**Calculated distance to the site's neighbours, change in volume per atom and substitution energy of point defects in crystals that contain arsenic**

Listed below are the calculated distance to the site's neighbours, change in volume per atom and substitution energy of 8 point defects in crystals that contain arsenic. All values come from PBE calculations carried out in GPAW.

```
crystal     crystal structure                      defect  mean distance to neighbours (Å)  change in volume (%)  substitution energy (eV)
AlGa2As3                 P3m1  Bi-doped, cell of 24 atoms                            2.667                   2.8                     1.135
GaAlAs2                P4/mmm  Si-doped, cell of 32 atoms                            2.637                  -0.1                     0.789
Ga2SbAs                  Pmm2  Sn-doped, cell of 24 atoms                            2.639                   1.9                     1.090
Ga3SbAs2                I-4m2  Zn-doped, cell of 30 atoms                            2.494                  -1.0                     0.483
GaIn2SbAs2               P3m1  Zn-doped, cell of 24 atoms                            2.605                  -0.5                     0.531
CaZn2As2                P-3m1  Sb-doped, cell of 30 atoms                            2.836                   4.1                     2.533
ZnGeAsP                   R3m  Al-doped, cell of 28 atoms                            2.430                   0.6                    -0.569
In2AsP                     Cm  Ge-doped, cell of 24 atoms                            2.641                   1.1                     1.223
```

The distance to the site's neighbours ranges from 2.430 Å for Al-doped ZnGeAsP to 2.836 Å for Sb-doped CaZn2As2. The distance to the site's neighbours broadly follows the substitution energy: where the substitution energy is higher, the distance to the site's neighbours is mostly larger too. An exception is found in Ge-doped In2AsP and Bi-doped AlGa2As3: although the substitution energy of Ge-doped In2AsP is higher (1.223 eV against 1.135 eV), its distance to the site's neighbours is smaller than that of Bi-doped AlGa2As3 (2.641 Å against 2.667 Å). Only neutral defects are treated here, and the energies assume that atoms are exchanged with the pure elements.